Calculated densities of states near the Fermi level of crystals of four elements

The table below lists the densities of states near the Fermi level of 10 crystals of four elements, calculated with r2SCAN+rVV10 in VASP. The crystal structures had been relaxed with r2SCAN before these calculations. The mean atomic mass follows from the formula, so it is not a calculated result.

| crystal | mean atomic mass (u) | DOS within 0.2 eV of the Fermi level (states/eV per atom) |
|---|---|---|
| LiCdPtSn (F-43m) | 108.28 | 0.26 |
| LaYCu2Sb4 (P4mm) | 105.24 | 0.28 |
| Ti2Ta2Cu5Ag (P4mm) | 88.32 | 0.59 |
| HfSi2SnC2 (Imm2) | 62.90 | 0.16 |
| Cu2PdPtO4 (P2/m) | 61.57 | 0.74 |
| NiPdIrSi6 (Imm2) | 58.43 | 0.16 |
| In2CdSnO6 (P-6m2) | 55.68 | 0.09 |
| ZrTiSi3Ge (C2) | 49.33 | 0.34 |
| TiNb4CN4 (C2/m) | 48.75 | 0.39 |
| Na4SrCS (P-6m2) | 31.95 | 0.19 |

Cu2PdPtO4 shows the highest density of states near the Fermi level in the table (0.74 states/eV per atom), while the lowest belongs to In2CdSnO6 (0.09 states/eV per atom). The density of states near the Fermi level does not follow the mean atomic mass in any clear way here. Among the 3 crystals that contain copper, the density of states near the Fermi level averages 0.54 states/eV per atom, while the others average 0.23 states/eV per atom.